# Comparing effective hole mass and minimum direct gap across crystals of space group P4mm

The table gives calculated values for 8 crystals of space group P4mm. It shows the effective hole mass and minimum direct gap. We used PBE+D3(BJ) in GPAW 26.7.0 for all of them.

```
crystal     hole mass (mₑ)  minimum direct gap (eV)
ZnPb3O4              1.837                    1.768
Sr2SnPbF8            2.243                    3.416
SnPbO2               1.841                    1.736
Ca2SnPbF8            2.228                    3.338
MgCd2Sn3O6           0.909                    0.864
Ba2SnPbF8            1.960                    3.440
MgSnO2               1.690                    1.925
MgSn5O6              1.295                    1.541
```

There is a trend in the table. Crystals with a larger effective hole mass tend to have a larger minimum direct gap. SnPbO2 and MgSnO2 go against this trend. The effective hole mass of SnPbO2 is larger (1.841 mₑ against 1.690 mₑ). But its minimum direct gap is smaller (1.736 eV against 1.925 eV). The mean minimum direct gap is 1.567 eV for the 5 crystals that contain oxygen. It is 3.398 eV for the other crystals.